The table below lists the refractive index at 589 nm and lattice parameter b of 8 crystals of space group Amm2, calculated with HSE06 in VASP.

| crystal | refractive index at 589 nm | b (Å) |
|---|---|---|
| Mg4GaInAg2S8 | 2.21 | 8.1594 |
| Ba3SnO4 | 2.15 | 7.9443 |
| Ba3PbO4 | 2.15 | 7.8851 |
| Ba3CdO4 | 2.08 | 7.8429 |
| TaTlF8 | 1.58 | 6.5435 |
| NbTlF8 | 1.60 | 6.5078 |
| TlSbF8 | 1.53 | 6.4291 |
| VTlF8 | 1.70 | 6.2588 |

Among these crystals, Mg4GaInAg2S8 shows the highest refractive index at 589 nm (2.21), while TlSbF8 shows the lowest (1.53). There is a general tendency for the lattice parameter b to be larger when the refractive index at 589 nm is higher. Compared with TaTlF8, VTlF8 has a higher refractive index at 589 nm (1.70 versus 1.58) but a smaller lattice parameter b (6.2588 Å versus 6.5435 Å), contrary to the general pattern. The 4 crystals that contain fluorine have a mean refractive index at 589 nm of 1.60, compared with 2.15 for the rest. Along VTlF8 1.70, NbTlF8 1.60, TaTlF8 1.58, where a single element is exchanged for the one below it in the periodic table, every step brings a decrease in refractive index at 589 nm.